The lattice parameter a and transverse speed of sound given here for 15 crystals of space group P3m1 are computed values. They come from Stillinger-Weber calculations carried out with LAMMPS.

\begin{tabular}{lrr}
\hline
crystal & a (Å) & transverse speed of sound (km/s) \\
\hline
Hg3Te2Se & 4.48 & 1.380 \\
Zn8TeSe3S4 & 3.99 & 2.670 \\
Cd4Se3S & 4.24 & 2.460 \\
Hg6TeSe4S & 4.31 & 1.472 \\
CdHg5Te3S3 & 4.34 & 1.521 \\
Zn4Te3Se & 4.22 & 2.152 \\
Zn5HgTe5S & 4.24 & 1.869 \\
Cd3TeSeS & 4.31 & 2.222 \\
Cd3Hg3Te4Se2 & 4.46 & 1.655 \\
Zn2CdHg3Te6 & 4.48 & 1.559 \\
Hg2SeS & 4.22 & 1.631 \\
Cd3HgSe2S2 & 4.21 & 2.302 \\
CdHg3TeS3 & 4.21 & 1.750 \\
Zn3Te2S & 4.15 & 2.468 \\
Hg3TeSe2 & 4.39 & 1.418 \\
\hline
\end{tabular}

In this table, the transverse speed of sound mostly falls as the lattice parameter a rises. A few crystals may depart from this. Cd4Se3S and CdHg3TeS3 run against this trend. Cd4Se3S has the larger lattice parameter a (4.24 Å against 4.21 Å). Yet its transverse speed of sound is higher, at 2.460 km/s against 1.750 km/s. Cd3TeSeS and Hg2SeS form another exception. The lattice parameter a of Cd3TeSeS (4.31 Å) is larger than that of Hg2SeS (4.22 Å). The transverse speed of sound of Cd3TeSeS (2.222 km/s) is, however, higher than that of Hg2SeS (1.631 km/s).